Distance to the site's neighbours and gap between filled and empty levels in point defects in crystals that contain oxygen

The following table gives distance to the site's neighbours and gap between filled and empty levels for 8 point defects in crystals that contain oxygen. Each value is a calculated one. The method is r2SCAN+D3(BJ), and the program is the unnamed code.

| crystal | crystal structure | defect | mean distance to neighbours (Å) | gap between filled and empty levels (eV) |
|---|---|---|---|---|
| YTaO4 | P2/c | 6.25% Se | 2.46 | 3.686 |
| Al2Ga2SnO8 | C2/m | 6.25% Cl | 2.46 | 0.000 |
| LuVO4 | I4_1/a | 6.25% Se | 2.24 | 1.325 |
| SnO2 | rutile | 6.25% Na | 2.20 | 0.000 |
| SrRu2O6 | P-31m | F-doped, cell of 27 atoms | 2.12 | 0.171 |
| Na2O | antifluorite | Mg-doped, cell of 48 atoms | 2.07 | 0.000 |
| Ta2O5 | C2/c | 25% Ir | 1.95 | 0.061 |
| NiO2 | CdI2 type | Co-doped, cell of 54 atoms | 1.86 | 0.808 |

We find no clear link between the distance to the site's neighbours and the gap between filled and empty levels here.